Below you'll find the density and volume per atom of 13 crystals that contain gallium. Everything was calculated in SIESTA at the PBEsol level. Just to be clear, the mean atomic mass comes from the formula, not from the calculations.

```json
[
  {"crystal": "LuAlGa2O6 (R3)", "density (g/cm³)": 7.0, "mean atomic mass (u)": 44, "volume per atom (Å³)": 10.43},
  {"crystal": "Ga3In4As6P (R3m)", "density (g/cm³)": 5.2, "mean atomic mass (u)": 82, "volume per atom (Å³)": 25.96},
  {"crystal": "GaInSe3 (C2/m)", "density (g/cm³)": 5.6, "mean atomic mass (u)": 84, "volume per atom (Å³)": 24.94},
  {"crystal": "GaInN2 (Pmn2_1)", "density (g/cm³)": 6.5, "mean atomic mass (u)": 53, "volume per atom (Å³)": 13.49},
  {"crystal": "AlGa2BiN4 (Pm)", "density (g/cm³)": 6.8, "mean atomic mass (u)": 54, "volume per atom (Å³)": 13.21},
  {"crystal": "YGa3Ni (Cmmm)", "density (g/cm³)": 6.7, "mean atomic mass (u)": 71, "volume per atom (Å³)": 17.68},
  {"crystal": "ZrHfGa2P4F2 (Imm2)", "density (g/cm³)": 5.0, "mean atomic mass (u)": 57, "volume per atom (Å³)": 18.98},
  {"crystal": "Sc2AlGaIn2N6 (Cm)", "density (g/cm³)": 5.1, "mean atomic mass (u)": 42, "volume per atom (Å³)": 13.53},
  {"crystal": "Sc2GaInO6 (P-6m2)", "density (g/cm³)": 5.1, "mean atomic mass (u)": 37, "volume per atom (Å³)": 12.08},
  {"crystal": "LuGaO3 (R3c)", "density (g/cm³)": 8.6, "mean atomic mass (u)": 59, "volume per atom (Å³)": 11.29},
  {"crystal": "Ga2In2Sb3As (R3m)", "density (g/cm³)": 5.5, "mean atomic mass (u)": 101, "volume per atom (Å³)": 30.33},
  {"crystal": "Ga5Mo2 (P4/mbm)", "density (g/cm³)": 8.1, "mean atomic mass (u)": 77, "volume per atom (Å³)": 15.83},
  {"crystal": "ScGaCu2S4 (I-42m)", "density (g/cm³)": 4.0, "mean atomic mass (u)": 46, "volume per atom (Å³)": 19.38}
]
```

In most cases, a crystal with a higher mean atomic mass also has a larger volume per atom. LuGaO3 and Sc2AlGaIn2N6 don't follow the trend. The mean atomic mass of LuGaO3 is 59 u, that of Sc2AlGaIn2N6 42 u, yet LuGaO3 has the smaller volume per atom: 11.29 Å³ against 13.53 Å³. Ga2In2Sb3As has the largest volume per atom here, 30.33 Å³. At the other end is LuAlGa2O6, with 10.43 Å³.